For 6 point defects in crystals that contain phosphorus, the table gives the distance to the site's neighbours and density of states near the Fermi level as calculated with TPSS in VASP 6.6.1.

| crystal | crystal structure | defect | mean distance to neighbours (Å) | DOS within 0.4 eV of the Fermi level (states/eV per atom) |
|---|---|---|---|---|
| Al2BiP | R-3m | 12.5% Hf, −1.2% biaxial strain in the (0001) plane | 2.583 | 0.5 |
| Ca2P | R-3m | 25% O, −1% biaxial strain in the (0001) plane | 2.590 | 0.5 |
| TaWMo2P4 | Pmm2 | 25% B | 2.368 | 0.4 |
| Fe2P | P4/nmm | 25% Mn | 2.318 | 0.8 |
| MgPd5P | P4/mmm | Cd-doped, cell of 28 atoms | 2.832 | 0.3 |
| In2Pt10AsP | Pmmm | 10% Ga | 2.833 | 0.3 |

A higher density of states near the Fermi level tends to go with a smaller distance to the site's neighbours. Ca2P with 25% O goes against this: its density of states near the Fermi level is higher than that of TaWMo2P4 with 25% B (0.5 states/eV per atom against 0.4 states/eV per atom), yet its distance to the site's neighbours is larger (2.590 Å against 2.368 Å).